Calculated minimum optical phonon frequency and longitudinal speed of sound for crystals that contain nitrogen

The table lists the minimum optical phonon frequency and longitudinal speed of sound of 9 crystals that contain nitrogen, calculated with PET-OMat-S in UPET 0.3.1.

| crystal | structure | min. optical phonon at Γ (cm⁻¹) | longitudinal speed of sound (km/s) |
|---|---|---|---|
| Al3BP2N2 | Pm | 150.05 | 9.1 |
| Nb3MoN4 | Pmm2 | 174.30 | 8.2 |
| ZrHfTi2N4 | P2/m | 119.59 | 7.4 |
| Sc2GaIn2N5 | C2/m | 93.32 | 6.9 |
| ZrTa2Nb2WN6 | P-6 | 156.48 | 6.8 |
| TiInN2 | P4/mmm | 42.26 | 6.7 |
| CrRuN2 | P3m1 | 78.75 | 6.1 |
| ZrHf3N2 | Amm2 | 45.19 | 5.2 |
| CdGeSbN | P3m1 | 56.16 | 3.8 |

Where the minimum optical phonon frequency is higher, the longitudinal speed of sound is usually higher too. ZrTa2Nb2WN6 and ZrHfTi2N4 are an exception. With 156.48 cm⁻¹ against 119.59 cm⁻¹, ZrTa2Nb2WN6 has the higher minimum optical phonon frequency, yet its longitudinal speed of sound of 6.8 km/s is lower than the 7.4 km/s of ZrHfTi2N4.

A further exception: with 56.16 cm⁻¹ against 42.26 cm⁻¹, CdGeSbN has a higher minimum optical phonon frequency than TiInN2, yet a lower longitudinal speed of sound (3.8 km/s against 6.7 km/s). The highest longitudinal speed of sound belongs to Al3BP2N2 at 9.1 km/s, the lowest longitudinal speed of sound to CdGeSbN at 3.8 km/s.